Computed band gaps of crystals that contain indium

In VASP 6.6.1, we ran G0W0@PBE calculations on 13 crystals that contain indium. The table holds the resulting band gaps. For the structure relaxation, PBEsol was used, which is not the method behind the values shown here. Unlike the other columns, the mean atomic mass comes straight from the formula and not from the calculations.

| crystal | mean atomic mass (u) | band gap (eV) |
|---|---|---|
| Ga2InAsP2 (Imm2) | 65 | 1.49 |
| Al2InP3 (P3m1) | 44 | 1.93 |
| Al3InSb2As2 (Amm2) | 74 | 0.92 |
| AlIn2N3 (P3m1) | 50 | 0.81 |
| GaInO3 (R3c) | 47 | 3.12 |
| NaSrIn3P4 (P-43m) | 64 | 0.74 |
| Al3InAs2P2 (Fmm2) | 51 | 1.79 |
| NaInS2 (R-3m) | 50 | 2.93 |
| Ga2InAsP2 (I-4m2) | 65 | 1.50 |
| Al2In2SbAsP2 (Pm) | 68 | 1.02 |
| InF3 (ReO3 type) | 43 | 7.58 |
| InAlN2 (R-3m) | 42 | 2.91 |
| AlInAsP (I2_12_12_1) | 62 | 1.87 |

On the whole, the band gap falls as the mean atomic mass rises: where the mean atomic mass is higher, the band gap is mostly smaller. One exception is Ga2InAsP2 (I-4m2), whose mean atomic mass of 65 u is higher than the 50 u of AlIn2N3, whilst its band gap, 1.50 eV, is larger than 0.81 eV. A further exception appears when Al2In2SbAsP2 is compared with NaSrIn3P4. The mean atomic mass of Al2In2SbAsP2 is higher, at 68 u versus 64 u, while the band gap of Al2In2SbAsP2 is larger, at 1.02 eV versus 0.74 eV. With 7.58 eV, the band gap of InF3 is the largest in this table. The band gap of NaSrIn3P4, 0.74 eV, is the smallest. Averaged over the 7 crystals that contain phosphorus, the band gap comes to 1.48 eV. The other crystals average 3.04 eV.